## Ionisation energy and minimum direct gap for films with (110) faces

Here we look at 7 films with (110) faces. Their ionisation energy and minimum direct gap were calculated with rev-vdW-DF2, using VASP, and are collected in the table. A relaxation with r2SCAN preceded these calculations and provided the crystal structures.

| crystal | crystal structure | film | ionisation energy (eV) | minimum direct gap (eV) |
|---|---|---|---|---|
| InAgSe2(110) | I-42d | 8.6 Å | 5.81 | 1.040 |
| MgGeP2(110) | I-42d | 6.1 Å | 5.41 | 0.620 |
| InSb(110) | zinc blende | 9.2 Å | 4.71 | 0.680 |
| AgGaS2(110) | I-42d | 12.0 Å | 6.17 | 1.605 |
| BP(110) | zinc blende | 16.0 Å | 5.69 | 1.460 |
| Zn3SO2(110) | Cmc2_1 | 5.1 Å | 6.43 | 1.982 |
| ThCl4(110) | I4_1/amd | 17.9 Å | 8.29 | 3.627 |

On the whole, a larger minimum direct gap goes with a higher ionisation energy in this table. A case that runs against it is InSb(110), whose minimum direct gap of 0.680 eV exceeds the 0.620 eV of MgGeP2(110), while its ionisation energy of 4.71 eV is lower than the value for MgGeP2(110), 5.41 eV. Looking down the minimum direct gap column, the largest value belongs to ThCl4(110) (3.627 eV) and the smallest to MgGeP2(110) (0.620 eV).